**Calculated volume per atom, minimum optical phonon frequency and band gap of crystals that contain carbon**

Here we compare 18 crystals that contain carbon in terms of their volume per atom, minimum optical phonon frequency and band gap. The values were computed with rVV10, using the unnamed code. The mean atomic mass is included for reference. It comes from the formula, not from the calculations.

| crystal | volume per atom (Å³) | min. optical phonon at Γ (cm⁻¹) | mean atomic mass (u) | band gap (eV) |
|---|---|---|---|---|
| H4CN2O (P-42_1m) | 8.862 | 38.6 | 8 | 4.69 |
| H5C7 (P2_1) | 9.447 | 36.3 | 7 | 2.69 |
| AgC2N3 (Cmcm) | 14.142 | 11.6 | 29 | 2.61 |
| H9C14I (Pnma) | 11.045 | 19.3 | 13 | 2.43 |
| HgH4C3NF2 (P-1) | 10.079 | 40.0 | 27 | 2.18 |
| H5C5N3O (P-1) | 9.341 | 57.8 | 9 | 2.14 |
| SiH22C16Br6N2F2 (P-1) | 11.812 | 23.2 | 16 | 2.05 |
| CuC2N3 (Cmcm) | 13.417 | 10.9 | 22 | 2.05 |
| H10C15O2 (P-1) | 9.272 | 36.1 | 8 | 1.68 |
| H15C14SO (P-1) | 9.195 | 38.2 | 7 | 0.61 |
| H9C14NO (P2_1/c) | 9.265 | 22.2 | 8 | 0.44 |
| H6C14SN2OF2 (P-1) | 10.933 | 51.5 | 11 | 0.25 |
| H7C14N2F (P-1) | 10.582 | 48.4 | 9 | 0.17 |
| GePbC2 (P-6m2) | 18.998 | −264.4 | 76 | 0.00 |
| InHgB2C2 (P-3m1) | 13.275 | −88.8 | 60 | 0.00 |
| Ti2CO2 (I4/mmm) | 12.865 | −208.4 | 28 | 0.00 |
| AlBTeC (P3m1) | 15.823 | −79.0 | 44 | 0.00 |
| PH20C20S12O4F6 (P-1) | 11.741 | 36.0 | 14 | 0.00 |

Crystals with a larger volume per atom mostly show a lower minimum optical phonon frequency, even if a few do not follow this pattern. Compare H6C14SN2OF2 with H9C14NO. Although H6C14SN2OF2 has the larger volume per atom (10.933 Å³ versus 9.265 Å³), its minimum optical phonon frequency of 51.5 cm⁻¹ is higher than that of H9C14NO, which is 22.2 cm⁻¹. Of the crystals in the table, H5C5N3O has the highest minimum optical phonon frequency, at 57.8 cm⁻¹, and GePbC2 the lowest, at −264.4 cm⁻¹. Readers new to such tables should know that negative entries stand for imaginary frequencies. An imaginary frequency means the structure is not stable in the form given.